**The gap between filled and empty levels and defect formation energy of some point defects in crystals that contain mercury**

This table covers 13 point defects in crystals that contain mercury. For each one it gives the gap between filled and empty levels and defect formation energy. We calculated these with PBEsol, using GPAW.

```
crystal       crystal structure                                                                             defect  gap between filled and empty levels (eV)  defect formation energy (eV)
Zn3HgS4                      Pm  Zn vacancy (site 3 of 3), +2% biaxial strain in the (010) plane, cell of 31 atoms                                      0.00                         3.770
Zn2HgSeS2                  P3m1                               Se vacancy (next to 1 Hg and 3 Zn), cell of 35 atoms                                      0.05                         2.329
HgTe                     P3_221        F interstitial, +2.25% biaxial strain in the (0001) plane, cell of 25 atoms                                      0.00                        −1.539
HgCdTe2                    P3m1                                                Hg-on-Cd antisite, cell of 36 atoms                                      0.00                         0.423
ZnHgS2                      R3m                                                Hg-on-Zn antisite, cell of 28 atoms                                      0.32                         1.096
Cd5HgTeSe5                 P3m1                                  Te-on-Se antisite (site 5 of 5), cell of 36 atoms                                      0.00                         0.414
Cd2HgS3                   I-4m2                Hg vacancy, +1% biaxial strain in the (001) plane, cell of 29 atoms                                      0.00                         3.041
Zn2Hg3Te4Se                 R3m                                  Se-on-Hg antisite (site 2 of 3), cell of 30 atoms                                      0.18                         1.517
Cd3Hg3Te4Se2                 Cm                                         Se vacancy (site 1 of 2), cell of 23 atoms                                      0.36                         1.984
HgCdSe2                   P-4m2                                                Hg-on-Cd antisite, cell of 32 atoms                                      0.00                         0.656
Mg2ZnHg2Te5                  Cm                                                  Mg interstitial, cell of 31 atoms                                      0.79                        −0.288
ZnHg2Te3                     C2                                                Zn-on-Hg antisite, cell of 24 atoms                                      0.33                        −0.158
Cd2HgTe2Se                 P3m1                                                Hg-on-Se antisite, cell of 24 atoms                                      0.00                         2.523
```

The highest defect formation energy belongs to the Zn vacancy in Zn3HgS4, with 3.770 eV. The lowest defect formation energy belongs to the F interstitial in HgTe, with −1.539 eV. For these crystals, the defect formation energy does not follow the gap between filled and empty levels in any clear way. Taking only the 4 crystals that contain sulfur, the mean defect formation energy is 2.559 eV. Taking all the others, it is 0.615 eV.

All defects here are neutral. The energies assume that atoms are exchanged with the pure elements.